Calculations with LDA in GPAW supply the electron affinity and surface energy of 15 films with (11-20) faces that contain sulfur, and these values make up the table below.

| crystal | crystal structure | film | electron affinity (eV) | surface energy (J/m²) |
|---|---|---|---|---|
| MgSnSeS(11-20) | R3m | 5.9 Å | 3.525 | 0.53 |
| Hg2TeS(11-20) | R3m | 6.5 Å | 4.601 | 0.27 |
| NaNbSeS(11-20) | P-6m2 | 8.5 Å | 3.784 | 1.44 |
| In2S3(11-20) | R-3 | 12.9 Å | 5.728 | 0.49 |
| Hg3TeS2(11-20) | P3m1 | 4.3 Å | 4.261 | 0.22 |
| MgCdS2(11-20) | P3m1 | 6.0 Å | 3.873 | 0.62 |
| CdHgSeS(11-20) | R3m | 8.4 Å | 4.780 | 0.38 |
| Zn4SeS3(11-20) | P3m1 | 5.7 Å | 3.709 | 0.59 |
| Cd2TeS(11-20) | P3m1 | 6.5 Å | 4.147 | 0.35 |
| Mg2SeS(11-20) | R3m | 6.1 Å | 3.460 | 0.66 |
| Pb3TeSeS(11-20) | P3m1 | 8.6 Å | 3.966 | 0.42 |
| MgHgS2(11-20) | R3m | 8.1 Å | 4.570 | 0.52 |
| In2SiS(11-20) | R3m | 8.5 Å | 4.710 | 0.50 |
| CdHgTeS(11-20) | P3m1 | 6.5 Å | 4.388 | 0.28 |
| Zn2SeS(11-20) | P3m1 | 9.6 Å | 3.843 | 0.54 |

Among these crystals, In2S3(11-20) has the largest electron affinity and Mg2SeS(11-20) the smallest. A higher surface energy is generally accompanied by a smaller electron affinity in this table. Consider, as a counterexample, In2S3(11-20) and Hg3TeS2(11-20). The surface energy is 0.49 J/m² for In2S3(11-20) and 0.22 J/m² for Hg3TeS2(11-20), whereas the electron affinity is 5.728 eV and 4.261 eV, so the electron affinity of In2S3(11-20) is larger despite its higher surface energy. Consider, too, In2SiS(11-20) and Cd2TeS(11-20). Here In2SiS(11-20) has the higher surface energy, 0.50 J/m² against 0.35 J/m², while its electron affinity of 4.710 eV is larger than that of Cd2TeS(11-20) (4.147 eV).